### Calculated volume per atom and density of crystals that contain antimony

For this part of the work we calculated the volume per atom and density of 17 crystals that contain antimony, using PBEsol as implemented in VASP, and the results are collected in the table below. The mean atomic mass in the table is not a result of the calculations but follows directly from the formula.

| crystal | volume per atom (Å³) | mean atomic mass (u) | density (g/cm³) |
|---|---|---|---|
| B2SbP3 (Cmcm) | 18.754 | 39 | 3.49 |
| Al2SbAsP2 (P3m1) | 23.993 | 52 | 3.61 |
| Al12BiSb4AsP6 (Cm) | 24.252 | 53 | 3.65 |
| Al6Sb5As (P31m) | 28.141 | 70 | 4.16 |
| AlGa6SbAs6 (Cm) | 23.530 | 73 | 5.12 |
| AlGa3In2Sb2As4 (Cm) | 26.416 | 84 | 5.29 |
| Ga6Sb3As2P (Pm) | 25.063 | 80 | 5.32 |
| AlGaIn4Sb6 (Cm) | 32.690 | 107 | 5.45 |
| In7SbAs5P (R3m) | 28.710 | 95 | 5.50 |
| GaIn6Sb7 (R3) | 33.728 | 115 | 5.67 |
| AlB5Sb6 (Cm) | 19.620 | 68 | 5.72 |
| Al2Ga3Bi2Sb3 (R3m) | 29.965 | 105 | 5.80 |
| TaSbSe5 (P2/m) | 27.296 | 100 | 6.06 |
| Mn4CoNiCu2Sb4 (I-42m) | 17.009 | 79 | 7.74 |
| HgSbSe2 (R-3m) | 24.824 | 120 | 8.03 |
| Sc2PdPtSb2 (P-4m2) | 20.877 | 106 | 8.42 |
| FeCoSb4 (P2/m) | 19.467 | 100 | 8.56 |

There is a general tendency for the mean atomic mass to be higher where the density is higher, even if not every crystal follows it. The comparison between Mn4CoNiCu2Sb4 and AlGaIn4Sb6 runs the other way. Although the density of Mn4CoNiCu2Sb4 is higher, at 7.74 g/cm³ against 5.45 g/cm³, its mean atomic mass is lower, at 79 u against 107 u.

The lower density of AlGaIn4Sb6 compared with Mn4CoNiCu2Sb4 comes despite its heavier atoms. The explanation lies in the volume per atom, which is 32.690 Å³ for AlGaIn4Sb6 and 17.009 Å³ for Mn4CoNiCu2Sb4, and because density is mass over volume per atom, the extra room outweighs the extra mass. The mean atomic mass of GaIn6Sb7 and of AlB5Sb6 differs clearly (115 u and 68 u) even though their density is nearly identical (5.67 g/cm³ and 5.72 g/cm³).